For 8 crystals that contain selenium I ran PBEsol calculations in VASP. The table gives the resulting mean nearest-neighbour distance, minimum direct gap and formation energy. The mean atomic mass column comes straight from the formula.

| crystal | mean nearest-neighbour distance (Å) | mean atomic mass (u) | minimum direct gap (eV) | formation energy (eV/atom) |
|---|---|---|---|---|
| SnSeO4 (C2/c) | 1.810 | 44 | 2.63 | -0.847 |
| Mg5Zn2Se7 (Immm) | 2.683 | 58 | 0.62 | -1.007 |
| YCuSeO (R3m) | 2.223 | 62 | 0.97 | -1.817 |
| ZnAl4CdSe8 (C2) | 2.423 | 66 | 2.07 | -0.779 |
| Zn3Pb2SeS4 (Imm2) | 2.487 | 82 | 1.15 | -0.528 |
| Sn3TeSe5 (P31m) | 2.731 | 98 | 0.58 | -0.298 |
| ZnCd3HgSe5 (Cm) | 2.562 | 100 | 0.18 | -0.499 |
| Bi4Te3Se3 (C2) | 2.853 | 146 | 0.52 | -0.184 |

Of all entries, Bi4Te3Se3 has the highest formation energy (-0.184 eV/atom) and YCuSeO the lowest (-1.817 eV/atom). The formation energy and the mean atomic mass tend to rise together in this table. Compare SnSeO4 and YCuSeO. The formation energy of SnSeO4 is higher (-0.847 eV/atom against -1.817 eV/atom), but its mean atomic mass, 44 u, is lower than that of YCuSeO, 62 u.